# Computed volume per atom and density for a set of crystals that contain sulfur

Using RPBE+D4 calculations run in VASP, the volume per atom and density were determined for 13 crystals that contain sulfur. The results are shown below.

```
crystal,structure,volume per atom (Å³),density (g/cm³)
MnS,zinc blende,14.6,4.95
MnS,rock salt,15.2,4.76
PtS2,CdI2 type,16.3,8.80
MgS,rock salt,17.0,2.76
TaS2,CdI2 type,18.3,7.40
ZnS,P6_3mc,19.3,4.19
ZnS,zinc blende,19.3,4.19
ZnS,wurtzite,19.3,4.18
PbS,CsCl type,23.4,8.50
EuS,rock salt,24.3,6.28
CdS,wurtzite,25.2,4.76
PbS,WC type,26.4,7.54
BaS,rock salt,33.4,4.21
```

Neither a rising nor a falling tendency of the volume per atom with the density can be made out in these data. A crystal's density equals the mean mass of its atoms divided by the volume each atom occupies. When mass is given in u and volume in Å³, a factor of 1.6605 converts the quotient to g/cm³. Of the crystals listed, BaS has the largest volume per atom (33.4 Å³), while the smallest volume per atom belongs to MnS (zinc blende) (14.6 Å³).